**Results for crystals of space group Fm-3m: maximum zone-centre phonon frequency without LO shift, minimum optical phonon frequency and minimum direct gap**

Below are the maximum zone-centre phonon frequency without LO shift, minimum optical phonon frequency and minimum direct gap of 17 crystals of space group Fm-3m. All values were calculated with PBEsol using the unnamed plane-wave code.

| crystal | max. phonon at Γ, no LO shift (cm⁻¹) | min. optical phonon at Γ (cm⁻¹) | minimum direct gap (eV) |
|---|---|---|---|
| Ba2CaTeO6 | 733 | −54.46 | 3.4 |
| Ca2TiSnO6 | 871 | −225.58 | 3.2 |
| Sr2ZrPbO6 | 797 | −190.81 | 2.8 |
| Ba2TiSnO6 | 751 | 120.20 | 3.1 |
| BaSrTi2O6 | 788 | −131.47 | 1.8 |
| Ba2TaInO6 | 812 | −35.37 | 4.4 |
| LuNbPb2O6 | 836 | −186.05 | 2.3 |
| Cs2HfI6 | 151 | 14.35 | 2.0 |
| LaMg2NbO6 | 872 | −296.67 | 0.3 |
| Zr3PbO4F6 | 652 | 54.95 | 3.5 |
| Ca2SiGeO6 | 896 | −191.58 | 2.1 |
| Ba2YSbO6 | 750 | −62.63 | 4.0 |
| Ba2ZrSnO6 | 770 | 35.03 | 4.2 |
| Sr2NbInO6 | 848 | −175.52 | 3.8 |
| Sr2ScNbO6 | 852 | −158.31 | 2.8 |
| Ba2SbPO6 | 691 | −75.85 | 2.9 |
| Cs2GeF6 | 573 | 58.91 | 6.3 |

With 120.20 cm⁻¹, Ba2TiSnO6 has the highest minimum optical phonon frequency listed, while LaMg2NbO6 has the lowest at −296.67 cm⁻¹. In most cases, the crystals whose minimum optical phonon frequency is higher have a lower maximum zone-centre phonon frequency without LO shift.

Not every pair follows this. For Ba2TiSnO6, the minimum optical phonon frequency is higher than for Cs2HfI6 (120.20 cm⁻¹ against 14.35 cm⁻¹), but the maximum zone-centre phonon frequency without LO shift is higher (751 cm⁻¹ against 151 cm⁻¹). Of the crystals in the table, 4 contain niobium. Their mean minimum optical phonon frequency is −204.14 cm⁻¹, while the remaining ones average −52.64 cm⁻¹.

For the phonon frequencies tabulated here, a negative sign marks an imaginary mode, and an imaginary mode shows that the structure is not stable in its present form.